This table holds calculated values of mean nearest-neighbour distance, surface energy and work function for 14 films with (010) faces. The calculations used r2SCAN and were run in the unnamed plane-wave code.

```
crystal,crystal structure,film,mean nearest-neighbour distance (Å),surface energy (J/m²),work function (eV)
TiW7(010),Cmmm,4.5 Å,2.5976,3.26,4.7
ZrHfNbN3(010),Imm2,9.0 Å,2.2027,1.59,2.5
GaInN2(010),R-3m,4.8 Å,2.1327,1.95,4.8
TiNb3O8(010),Cmmm,3.5 Å,1.9482,1.23,5.3
WMo(010),Imma,6.7 Å,2.6723,3.38,4.8
TaNbP2(010),Pc,18.7 Å,2.5012,2.32,3.8
InSn(010),C2/m,6.7 Å,3.1459,0.28,4.1
Ti2CN(010),C2/m,6.0 Å,1.9978,3.40,3.6
ScInN2(010),C2/m,4.8 Å,2.1828,2.53,4.1
Cd5HgO6(010),C2/m,15.0 Å,2.2994,1.51,4.8
NbWMo2(010),Cmm2,4.5 Å,2.5584,2.89,4.5
TiW(010),Cmmm,6.8 Å,2.6865,2.68,4.7
WP2(010),Cmc2_1,22.3 Å,2.2724,1.54,4.9
CaSb2(010),P2_1/m,8.6 Å,2.9983,0.53,4.0
```

In these data, the surface energy does not follow the work function in any clear way. Among the 4 crystals that contain nitrogen, the work function averages 3.8 eV. Outside this group the average is 4.6 eV.